# A table of crystals that contain lithium: band gaps

Using r2SCAN+D3(BJ) in GPAW, we calculated the band gaps of 8 crystals that contain lithium, and the results are collected in the table below. The crystal structures had already been relaxed with LDA before these calculations were made. Mean atomic masses come straight from the formulae rather than from the calculations.

| crystal | mean atomic mass (u) | band gap (eV) |
|---|---|---|
| Li2AuBi (Heusler) | 104.96 | 0.00 |
| Li2AgBi (Heusler) | 82.68 | 0.00 |
| Li2CuBi (Heusler) | 71.60 | 0.00 |
| NaLi2Bi (Heusler) | 61.46 | 0.90 |
| LiAlPI (R3m) | 47.95 | 0.00 |
| LiGe3P3 (Pmc2_1) | 45.39 | 0.97 |
| LiGaO2 (R-3m) | 27.17 | 5.21 |
| Li3N (P6_3/mmc) | 8.71 | 1.79 |

The band gap and the mean atomic mass pull in opposite directions for most of these crystals, a larger band gap generally coming with a lower mean atomic mass. The trend is not without exceptions. The band gap of NaLi2Bi is larger than that of LiAlPI, 0.90 eV compared with 0.00 eV, but the mean atomic mass of NaLi2Bi is higher: 61.46 u against 47.95 u. The 4 crystals that contain bismuth have a mean band gap of 0.23 eV, against 1.99 eV for the rest.